**Calculated band gap, elastic constant C11 and longitudinal speed of sound for crystals that contain phosphorus**

Below are 11 crystals that contain phosphorus. We calculated their band gap, elastic constant C11 and longitudinal speed of sound with PBE, using the unnamed code.

| crystal | structure | band gap (eV) | C11 (GPa) | longitudinal speed of sound (km/s) |
|---|---|---|---|---|
| NbCrW2P2 | P4mm | 0.00 | 368.3 | 5.662 |
| TaPO5 | P4/nmm | 3.91 | 335.3 | 6.071 |
| Li2TaPO6 | R3 | 3.58 | 330.8 | 7.663 |
| YCd4PO4 | P4/mmm | 0.00 | 149.2 | 4.645 |
| Ga3InP4 | P3m1 | 0.80 | 131.6 | 5.537 |
| GaP | zinc blende | 1.58 | 125.3 | 6.018 |
| ZnGeP2 | I-42d | 1.14 | 119.8 | 5.871 |
| AlInAsP | P3m1 | 0.65 | 109.4 | 5.088 |
| InP | wurtzite | 0.50 | 104.0 | 4.686 |
| In2AsP | R3m | 0.00 | 94.9 | 4.250 |
| In2BSb2P | P3m1 | 0.00 | 78.3 | 4.014 |

As a rule, a higher longitudinal speed of sound comes with a higher elastic constant C11. There may be exceptions. Compare ZnGeP2 (longitudinal speed of sound 5.871 km/s, elastic constant C11 119.8 GPa) with YCd4PO4 (longitudinal speed of sound 4.645 km/s, elastic constant C11 149.2 GPa). ZnGeP2 has the higher longitudinal speed of sound, yet the lower elastic constant C11.

Split the table into two groups. The 5 crystals that contain indium have a mean elastic constant C11 of 103.6 GPa. The rest have a mean of 238.1 GPa. NbCrW2P2 has the highest elastic constant C11 in the table, with 368.3 GPa. In2BSb2P has the lowest elastic constant C11, with 78.3 GPa.

PBE tends to give band gaps that are too small compared with measurements. Keep in mind that some of these crystals exist only on paper. Calculations like these cannot tell whether all of them can be made.